### A table of formation energy and volume per atom for crystals of space group Cm that contain arsenic

We report the formation energy and volume per atom of 10 crystals of space group Cm that contain arsenic, calculated at the PBEsol level with VASP 6.6.1. The mean atomic mass is set by the formula, not by the calculations.

| crystal | formation energy (eV/atom) | volume per atom (Å³) | mean atomic mass (u) |
|---|---|---|---|
| Nb4AsP3 | -1.007 | 15.93 | 67.4 |
| Nb2W2As3P5 | -0.506 | 15.85 | 77.8 |
| Ta5SbAs3 | -0.466 | 18.57 | 139.0 |
| Ga5InAs6 | -0.272 | 23.58 | 76.1 |
| AlGaIn8As10 | -0.221 | 27.07 | 88.2 |
| In5SbAs4 | -0.163 | 29.44 | 99.6 |
| In5Sb2As3 | -0.130 | 30.70 | 104.2 |
| GaIn5Sb5As | -0.075 | 32.50 | 110.6 |
| GaInBiAs | -0.048 | 29.79 | 117.1 |
| Ga2In4As3N3 | 0.006 | 19.37 | 72.1 |

As a general tendency, the volume per atom is larger in crystals whose formation energy is higher. For Ga2In4As3N3 and In5SbAs4 the pattern is reversed: Ga2In4As3N3 leads in formation energy (0.006 eV/atom against -0.163 eV/atom), yet its volume per atom is smaller (19.37 Å³ against 29.44 Å³). The volume per atom ranges from 15.85 Å³ for Nb2W2As3P5 to 32.50 Å³ for GaIn5Sb5As.